## The lattice parameter a and density of crystals of space group P-6 that contain selenium

We calculate the lattice parameter a and density of 6 crystals of space group P-6 that contain selenium with r2SCAN in the unnamed plane-wave code, and the following table reports the results. Unlike the other columns, the mean atomic mass requires no calculation, since the formula determines it.

| crystal | mean atomic mass (u) | a (Å) | density (g/cm³) |
|---|---|---|---|
| CaZnGeSe3 | 69.2 | 6.8579 | 4.655 |
| Ba2CuSe3 | 95.9 | 7.5096 | 4.036 |
| BaSr3H6Se12N2 | 57.6 | 8.4166 | 4.217 |
| CaCdGeSe3 | 77.0 | 6.9848 | 4.834 |
| CaCuGeSe3 | 68.9 | 6.6179 | 4.871 |
| CaHgGeSe3 | 91.7 | 7.0869 | 4.835 |

- On the whole, the density falls as the lattice parameter a rises, although the trend admits exceptions.
- Compare CaHgGeSe3 with CaZnGeSe3. The lattice parameter a of CaHgGeSe3 is larger (7.0869 Å against 6.8579 Å), while its density is higher (4.835 g/cm³ against 4.655 g/cm³).
- In the series CaZnGeSe3 6.8579 Å, CaCdGeSe3 6.9848 Å, CaHgGeSe3 7.0869 Å, one element descends its group and the lattice parameter a climbs with every substitution.
- Among these crystals, BaSr3H6Se12N2 has the largest lattice parameter a, 8.4166 Å, and CaCuGeSe3 the smallest, 6.6179 Å.